### Crystals with the fcc structure: volume per atom and density of states at the Fermi level

In this example we look at 8 crystals with the fcc structure. For each of them the table gives the volume per atom and density of states at the Fermi level, all calculated with WC using SIESTA 5.4.2.

```json
[
  {"crystal": "Pd", "volume per atom (Å³)": 14.6, "DOS at the Fermi level (states/eV per atom)": 2.43},
  {"crystal": "Ti", "volume per atom (Å³)": 16.7, "DOS at the Fermi level (states/eV per atom)": 1.66},
  {"crystal": "Nb", "volume per atom (Å³)": 18.3, "DOS at the Fermi level (states/eV per atom)": 1.47},
  {"crystal": "W", "volume per atom (Å³)": 16.1, "DOS at the Fermi level (states/eV per atom)": 1.37},
  {"crystal": "Co", "volume per atom (Å³)": 10.5, "DOS at the Fermi level (states/eV per atom)": 1.18},
  {"crystal": "Ta", "volume per atom (Å³)": 18.3, "DOS at the Fermi level (states/eV per atom)": 1.17},
  {"crystal": "Al", "volume per atom (Å³)": 16.1, "DOS at the Fermi level (states/eV per atom)": 0.41},
  {"crystal": "Cu", "volume per atom (Å³)": 11.2, "DOS at the Fermi level (states/eV per atom)": 0.29}
]
```

A similar density of states at the Fermi level does not guarantee a similar volume per atom, as Co and Ta show. With 1.18 states/eV per atom and 1.17 states/eV per atom, their density of states at the Fermi level hardly differs, but the volume per atom is 10.5 Å³ and 18.3 Å³ respectively. For these crystals, the volume per atom varies without any clear link to the density of states at the Fermi level.